### Calculated change in volume per atom and distance to the site's neighbours of point defects in crystals that contain sulfur

For 8 point defects in crystals that contain sulfur, the change in volume per atom and distance to the site's neighbours were calculated with PBE+D3(BJ) using VASP and are given below.

```
crystal	crystal structure	defect	change in volume (%)	mean distance to neighbours (Å)
AlPS4	P-42c	Zn-doped, cell of 24 atoms	0.1	2.349
VWS4	P-6m2	25% P	-1.7	2.422
MoTeS	P3m1	P-doped, cell of 36 atoms	-1.1	2.435
TaWSe2S2	P3m1	V-doped, cell of 24 atoms	-1.2	2.451
Sb2Te2S	P1	Sn-doped, cell of 30 atoms	-0.6	2.680
SnSeS	P6_3mc	Sb-doped, +1.6% biaxial strain in the (0001) plane, cell of 24 atoms	-1.4	2.690
CrMoSe2S2	P3m1	25% I	2.9	2.835
SbSI	Pnma	25% Te	-2.7	2.970
```

The change in volume per atom ranges from -2.7 % for SbSI with 25% Te to 2.9 % for CrMoSe2S2 with 25% I. No consistent connection is found here between distance to the site's neighbours and change in volume per atom.